A table of bulk modulus, shear modulus and Debye temperature for crystals that contain nitrogen

The table gives calculated bulk modulus, shear modulus and Debye temperature for 19 crystals that contain nitrogen. The calculations were done in VASP 6.6.1 at the LDA level. Unlike the other columns, the mean atomic mass is taken from the formula and not from the calculations.

\begin{tabular}{lrrrr}
\hline
crystal & bulk modulus (GPa) & shear modulus (GPa) & mean atomic mass (u) & elastic Debye temperature (K) \\
\hline
Hf4C3N (Pm-3m) & 279.2 & 214 & 96 & 575.1 \\
InN (zinc blende) & 145.6 & 54 & 64 & 374.4 \\
HfTiN2 (P4/mmm) & 308.3 & 192 & 64 & 655.7 \\
Ga3As2N (P3m1) & 89.6 & 41 & 62 & 341.2 \\
Sr2NCl (R-3m) & 60.5 & 35 & 56 & 339.9 \\
NbN (rock salt) & 351.9 & 143 & 53 & 626.6 \\
ZrN (NiAs type) & 278.0 & 167 & 53 & 688.1 \\
Sc6In2CN (Fm-3m) & 118.8 & 93 & 53 & 545.4 \\
Al2GaIn3N6 (P31m) & 169.6 & 77 & 46 & 511.5 \\
Ga4PN3 (P-43m) & 157.3 & 85 & 44 & 548.8 \\
YScN2 (Pmmn) & 199.5 & 146 & 40 & 737.2 \\
SiGeSnN4 (P2\_1/m) & 186.3 & 61 & 39 & 496.6 \\
InBN2 (P-4m2) & 232.6 & 120 & 38 & 663.3 \\
ScGa2N3 (P3m1) & 179.2 & 63 & 38 & 507.0 \\
Sc5GaN6 (P-62m) & 184.3 & 72 & 32 & 594.6 \\
ScAlGaN3 (P3m1) & 246.7 & 153 & 31 & 832.3 \\
Sc2VN3 (P-3m1) & 275.4 & 197 & 30 & 948.8 \\
BeGeN2 (I-42d) & 213.4 & 148 & 27 & 858.0 \\
B4AsN3 (P-43m) & 282.1 & 247 & 20 & 1249.3 \\
\hline
\end{tabular}

Looking at the bulk modulus, the two ends are NbN (351.9 GPa) and Sr2NCl (60.5 GPa). In general, the shear modulus and the bulk modulus go up together, although not in every case. This does not hold for Sc6In2CN and SiGeSnN4, though: the shear modulus of Sc6In2CN is higher (93 GPa compared with 61 GPa), yet its bulk modulus is lower than that of SiGeSnN4 (118.8 GPa compared with 186.3 GPa).